# Computed transverse speed of sound, estimated Vickers hardness and Poisson's ratio for crystals of space group Imm2

The values in this table come from MACE-MPA-0 calculations in MACE and cover the transverse speed of sound, estimated Vickers hardness and Poisson's ratio of 15 crystals of space group Imm2.

```json
[
  {"crystal": "SiSn", "transverse speed of sound (km/s)": 2.08, "estimated Vickers hardness (GPa)": 2.75, "Poisson's ratio": 0.3529},
  {"crystal": "Al3In2Sb4As", "transverse speed of sound (km/s)": 2.18, "estimated Vickers hardness (GPa)": 3.37, "Poisson's ratio": 0.3026},
  {"crystal": "In4BAsP4", "transverse speed of sound (km/s)": 2.22, "estimated Vickers hardness (GPa)": 3.48, "Poisson's ratio": 0.3567},
  {"crystal": "Ga5Sb4As", "transverse speed of sound (km/s)": 2.21, "estimated Vickers hardness (GPa)": 3.92, "Poisson's ratio": 0.2750},
  {"crystal": "AlGa2Sb2As", "transverse speed of sound (km/s)": 2.36, "estimated Vickers hardness (GPa)": 4.08, "Poisson's ratio": 0.2815},
  {"crystal": "Al4InSbAs4", "transverse speed of sound (km/s)": 2.60, "estimated Vickers hardness (GPa)": 4.25, "Poisson's ratio": 0.3129},
  {"crystal": "GaIn4AsP4", "transverse speed of sound (km/s)": 2.47, "estimated Vickers hardness (GPa)": 4.27, "Poisson's ratio": 0.3116},
  {"crystal": "GaIn2AsP2", "transverse speed of sound (km/s)": 2.50, "estimated Vickers hardness (GPa)": 4.44, "Poisson's ratio": 0.3075},
  {"crystal": "AlGa4As5", "transverse speed of sound (km/s)": 2.65, "estimated Vickers hardness (GPa)": 5.09, "Poisson's ratio": 0.2881},
  {"crystal": "Al3Ga2As4P", "transverse speed of sound (km/s)": 3.03, "estimated Vickers hardness (GPa)": 5.53, "Poisson's ratio": 0.2991},
  {"crystal": "Al3As2P", "transverse speed of sound (km/s)": 3.47, "estimated Vickers hardness (GPa)": 5.88, "Poisson's ratio": 0.3095},
  {"crystal": "Ga7AsP6", "transverse speed of sound (km/s)": 3.17, "estimated Vickers hardness (GPa)": 6.33, "Poisson's ratio": 0.2757},
  {"crystal": "Ga3AsP2", "transverse speed of sound (km/s)": 3.10, "estimated Vickers hardness (GPa)": 6.41, "Poisson's ratio": 0.2705},
  {"crystal": "Ge3Sn3N8", "transverse speed of sound (km/s)": 3.75, "estimated Vickers hardness (GPa)": 14.57, "Poisson's ratio": 0.2816},
  {"crystal": "B3PN2", "transverse speed of sound (km/s)": 5.88, "estimated Vickers hardness (GPa)": 16.35, "Poisson's ratio": 0.2705}
]
```

SiSn marks the lower end of the transverse speed of sound values with 2.08 km/s, and B3PN2 the upper end with 5.88 km/s. In general, the estimated Vickers hardness rises with the transverse speed of sound, although not in every case.

Counter to this tendency, the estimated Vickers hardness of Al3As2P (5.88 GPa) is lower than that of Ga3AsP2 (6.41 GPa), even though the transverse speed of sound of Al3As2P is higher (3.47 km/s vs 3.10 km/s). The 12 crystals that contain arsenic have a mean transverse speed of sound of 2.66 km/s, the others a mean of 3.90 km/s.